Band gaps of crystals of space group R3m that contain selenium

The entries in the table are the band gaps of 7 crystals of space group R3m that contain selenium, computed with LDA (VWN) in FLEUR MaX-R8.1. These calculations start from structures relaxed with PBE, not with the method used for the properties themselves. The mean atomic mass is simply obtained from the formula, whereas the other values come from the calculations.

<table>
<tr><th>crystal</th><th>band gap (eV)</th><th>mean atomic mass (u)</th></tr>
<tr><td>Cd2TeSe</td><td>0.00</td><td>108</td></tr>
<tr><td>CdPbSeS</td><td>0.95</td><td>108</td></tr>
<tr><td>CdHgSeS</td><td>0.00</td><td>106</td></tr>
<tr><td>GeSnTeSe</td><td>0.40</td><td>99</td></tr>
<tr><td>BaMgTeSe</td><td>1.53</td><td>92</td></tr>
<tr><td>SrMgTeSe</td><td>1.59</td><td>80</td></tr>
<tr><td>MgCdSe2</td><td>1.01</td><td>74</td></tr>
</table>

Taking the 3 crystals that contain magnesium as one group and the rest as another, the mean band gap comes to 1.38 eV and 0.34 eV. The band gap and the mean atomic mass run roughly against each other: a larger band gap usually comes with a lower mean atomic mass. The trend does not hold for CdPbSeS and CdHgSeS. With 0.95 eV, CdPbSeS has the larger band gap (against 0.00 eV for CdHgSeS), but its mean atomic mass is higher: 108 u against 106 u.